**Density, density of states near the Fermi level and Fermi velocity of crystals of space group P4/mmm**

What follows is a table of density, density of states near the Fermi level and Fermi velocity for 15 crystals of space group P4/mmm, computed with optB86b-vdW in VASP. The mean atomic mass is fixed by the formula, so it is not something the calculations produced.

| crystal | density (g/cm³) | DOS within 0.2 eV of the Fermi level (states/eV per atom) | mean atomic mass (u) | mean Fermi velocity (×10⁵ m/s) |
|---|---|---|---|---|
| Zr2TeN | 7.0 | 0.751 | 81.01 | 5.779 |
| LiZnCu2 | 6.7 | 0.286 | 49.85 | 10.333 |
| ZnGaCu2 | 8.3 | 0.247 | 65.55 | 11.638 |
| HfNbC2 | 10.4 | 0.307 | 73.85 | 6.897 |
| Ta2CoRu | 14.5 | 1.167 | 130.48 | 2.774 |
| ZrTaC2 | 10.3 | 0.287 | 74.05 | 7.358 |
| TiTaC2 | 9.9 | 0.302 | 63.21 | 6.758 |
| TiNbN2 | 6.9 | 0.472 | 42.20 | 7.719 |
| TaMoC2 | 11.6 | 0.469 | 75.23 | 6.755 |
| ZnNi | 8.7 | 0.298 | 62.04 | 7.751 |
| Zr2SN | 6.4 | 0.538 | 57.13 | 7.875 |
| VGe2Pb | 7.0 | 0.547 | 100.85 | 4.300 |
| TaVC2 | 10.4 | 0.510 | 63.98 | 5.136 |
| HfNbGe2 | 9.1 | 0.630 | 104.16 | 3.901 |
| HfNbSi2 | 7.6 | 0.629 | 81.89 | 3.952 |

The mean atomic mass and the Fermi velocity mostly move in opposite directions here, with a higher mean atomic mass usually meaning a lower Fermi velocity. Compare ZnGaCu2 with TiNbN2: the mean atomic mass is 65.55 u for ZnGaCu2 and 42.20 u for TiNbN2, so ZnGaCu2 has the higher mean atomic mass. Even so, its Fermi velocity of 11.638 ×10⁵ m/s is higher than the 7.719 ×10⁵ m/s of TiNbN2. The same kind of exception shows up for ZrTaC2 and TaVC2. Going by mean atomic mass, ZrTaC2 is ahead with 74.05 u to 63.98 u, and still its Fermi velocity of 7.358 ×10⁵ m/s is higher than the 5.136 ×10⁵ m/s we get for TaVC2. Look at HfNbC2 6.897 ×10⁵ m/s, HfNbSi2 3.952 ×10⁵ m/s, HfNbGe2 3.901 ×10⁵ m/s, where just one element goes down the periodic table within its group. The Fermi velocity decreases throughout. Among the 3 crystals that contain zinc, the Fermi velocity averages 9.907 ×10⁵ m/s, while the other crystals average 5.767 ×10⁵ m/s.